The table lists the electron affinity, band gap and ionisation energy of 11 films that contain tellurium, calculated with MS2 in VASP. Relaxation of the structures was done separately, with PBE.

```json
[
  {"crystal": "GeSnTeSe(11-20)", "crystal structure": "R3m", "film": "6.3 Å", "electron affinity (eV)": 4.27, "band gap (eV)": 0.5, "ionisation energy (eV)": 4.8},
  {"crystal": "GeTe(11-20)", "crystal structure": "R3m", "film": "12.7 Å", "electron affinity (eV)": 4.21, "band gap (eV)": 0.7, "ionisation energy (eV)": 4.9},
  {"crystal": "Ge3TeSeS(010)", "crystal structure": "Cm", "film": "10.0 Å", "electron affinity (eV)": 4.34, "band gap (eV)": 0.8, "ionisation energy (eV)": 5.1},
  {"crystal": "Ge2TeS(010)", "crystal structure": "Cm", "film": "4.0 Å", "electron affinity (eV)": 4.03, "band gap (eV)": 1.2, "ionisation energy (eV)": 5.2},
  {"crystal": "NaScTeS(11-20)", "crystal structure": "R3m", "film": "6.0 Å", "electron affinity (eV)": 3.51, "band gap (eV)": 1.3, "ionisation energy (eV)": 4.8},
  {"crystal": "MgTe(10-10)", "crystal structure": "NiAs type", "film": "18.3 Å", "electron affinity (eV)": 4.50, "band gap (eV)": 1.4, "ionisation energy (eV)": 5.9},
  {"crystal": "CdTe(110)", "crystal structure": "zinc blende", "film": "11.7 Å", "electron affinity (eV)": 3.94, "band gap (eV)": 1.5, "ionisation energy (eV)": 5.4},
  {"crystal": "Cd2TeSe(11-20)", "crystal structure": "P3m1", "film": "9.1 Å", "electron affinity (eV)": 4.02, "band gap (eV)": 1.7, "ionisation energy (eV)": 5.7},
  {"crystal": "MgZnCd2Te4(010)", "crystal structure": "Cm", "film": "11.5 Å", "electron affinity (eV)": 3.69, "band gap (eV)": 1.9, "ionisation energy (eV)": 5.5},
  {"crystal": "NaAuTe(11-20)", "crystal structure": "P6_3/mmc", "film": "9.4 Å", "electron affinity (eV)": 3.22, "band gap (eV)": 2.1, "ionisation energy (eV)": 5.4},
  {"crystal": "TeO2(010)", "crystal structure": "P2_12_12_1", "film": "10.2 Å", "electron affinity (eV)": 2.95, "band gap (eV)": 3.0, "ionisation energy (eV)": 6.0}
]
```

Band gap and ionisation energy tend to rise together, with a larger band gap mostly paired with a higher ionisation energy. Compare NaAuTe(11-20) with MgTe(10-10): band gap 2.1 eV against 1.4 eV, ionisation energy 5.4 eV against 5.9 eV. The band gap of NaAuTe(11-20) is larger, and still its ionisation energy is lower. The 4 crystals that contain germanium have a mean band gap of 0.8 eV, the others one of 1.8 eV. The largest band gap in the table belongs to TeO2(010), 3.0 eV, the smallest to GeSnTeSe(11-20), 0.5 eV.